Computed Fermi velocity and density of states near the Fermi level for crystals that contain tantalum

Using LAK in VASP 6.6.1, we calculated the Fermi velocity and density of states near the Fermi level of 12 crystals that contain tantalum, and the results are collected in the table below. The structures used here come from an earlier relaxation with r2SCAN, a different method from the one used for the values. The figure for mean atomic mass is no product of the calculations: the formula fixes it.

| crystal | mean Fermi velocity (×10⁵ m/s) | DOS within 0.2 eV of the Fermi level (states/eV per atom) | mean atomic mass (u) |
|---|---|---|---|
| TiTaC (R3m) | 3.905 | 0.632 | 80.28 |
| Ta2Br (C2/m) | 3.929 | 0.713 | 147.27 |
| TaNbSiC (R3m) | 5.138 | 0.627 | 78.49 |
| Ta2Cl (C2/m) | 4.101 | 0.654 | 132.45 |
| TaWSiC (R3m) | 4.462 | 0.677 | 101.22 |
| TaNbCN (P4/mmm) | 8.769 | 0.382 | 74.97 |
| TaWC2 (P4/mmm) | 8.828 | 0.382 | 97.20 |
| ScTaZnPt (P4mm) | 4.208 | 0.617 | 121.59 |
| HfTaSiC (R3m) | 4.453 | 0.587 | 99.88 |
| ZrTaC2 (R-3m) | 8.059 | 0.258 | 74.05 |
| Ta2AlGe (Immm) | 6.267 | 0.389 | 115.38 |
| TaC (P6_3/mmc) | 6.714 | 0.392 | 96.48 |

- On the whole, crystals with a higher density of states near the Fermi level have a lower Fermi velocity, though the rule is not strict.
- The trend is not without exceptions. The density of states near the Fermi level of TaNbSiC is higher than that of HfTaSiC, 0.627 states/eV per atom compared with 0.587 states/eV per atom, but the Fermi velocity of TaNbSiC is higher: 5.138 ×10⁵ m/s against 4.453 ×10⁵ m/s.
- A similar density of states near the Fermi level need not mean a similar Fermi velocity. TaNbCN and Ta2AlGe are all but level on density of states near the Fermi level, at 0.382 states/eV per atom and 0.389 states/eV per atom, but their Fermi velocity comes to 8.769 ×10⁵ m/s and 6.267 ×10⁵ m/s respectively.